**Table of maximum shift of a host atom, outward shift of the neighbours and defect formation energy for point defects in crystals that contain phosphorus**

This report covers 17 point defects in crystals that contain phosphorus. Their maximum shift of a host atom, outward shift of the neighbours and defect formation energy were obtained from r2SCAN calculations carried out with the unnamed plane-wave code.

| crystal | crystal structure | defect | max. shift of a host atom (Å) | mean outward shift of neighbours (Å) | defect formation energy (eV) |
|---|---|---|---|---|---|
| Al2In5P5N2 | Imm2 | In-on-Al antisite (next to 4 P), cell of 28 atoms | 0.15 | 0.141 | 0.907 |
| Hf2AsP | P6_3/mmc | As-on-P antisite, cell of 32 atoms | 0.07 | 0.071 | 0.797 |
| Ga2AsP | Cm | P vacancy (site 1 of 2), cell of 31 atoms | 0.73 | −0.164 | 3.813 |
| AlGa6P4N3 | R3m | P vacancy (site 1 of 4), cell of 41 atoms | 0.32 | −0.189 | 2.472 |
| In2AsP | R3m | As-on-In antisite (next to 4 As), cell of 32 atoms | 0.02 | −0.012 | 2.059 |
| Ga6AsP5 | P3m1 | As-on-Ga antisite (site 2 of 6), cell of 36 atoms | 0.14 | 0.138 | 2.706 |
| In4AsP3 | P3m1 | P-on-As antisite, cell of 32 atoms | 0.07 | −0.053 | −0.008 |
| Al2AsP | P3m1 | As vacancy (site 2 of 3), cell of 47 atoms | 0.40 | −0.197 | 4.383 |
| AlIn4Sb2P3 | R3m | P vacancy (site 2 of 3), cell of 29 atoms | 0.54 | −0.324 | 2.989 |
| Ta2Mo2AsP3 | Cm | Ta vacancy (site 1 of 2), cell of 23 atoms | 0.13 | −0.093 | 2.718 |
| SrPt3P | P4/nmm | Sr vacancy, cell of 29 atoms | 0.35 | −0.074 | 3.938 |
| Li3PS4 | I-42m | Li vacancy (site 2 of 2), cell of 31 atoms | 0.15 | −0.115 | 3.911 |
| MoPBr | – | P-on-Br antisite, sheet, cell of 36 atoms | 0.10 | 0.067 | 0.100 |
| Ta4As3P | C2 | Ta vacancy (site 1 of 3), cell of 31 atoms | 0.13 | −0.043 | 3.449 |
| Al5GaAs2P4 | P3m1 | Ga-on-P antisite (site 1 of 4), cell of 36 atoms | 0.11 | 0.104 | 3.817 |
| Al2In2P3N | P3m1 | N-on-P antisite (next to 4 Al), cell of 32 atoms | 0.37 | −0.317 | 0.266 |
| Ga2InP3 | I-4m2 | In vacancy, cell of 29 atoms | 0.34 | −0.283 | 4.178 |

The P vacancy in Ga2AsP has the largest maximum shift of a host atom in the table, at 0.73 Å, and the As-on-In antisite in In2AsP has the smallest maximum shift of a host atom, at 0.02 Å. Crystals with a larger outward shift of the neighbours tend to have a smaller maximum shift of a host atom, though this is not a strict rule. Compare the In-on-Al antisite in Al2In5P5N2 with the P-on-As antisite in In4AsP3. Although the In-on-Al antisite in Al2In5P5N2 has a larger outward shift of the neighbours (0.141 Å versus −0.053 Å), its maximum shift of a host atom is larger (0.15 Å versus 0.07 Å). Each defect is neutral, and its energy is counted for atoms exchanged with the pure elements.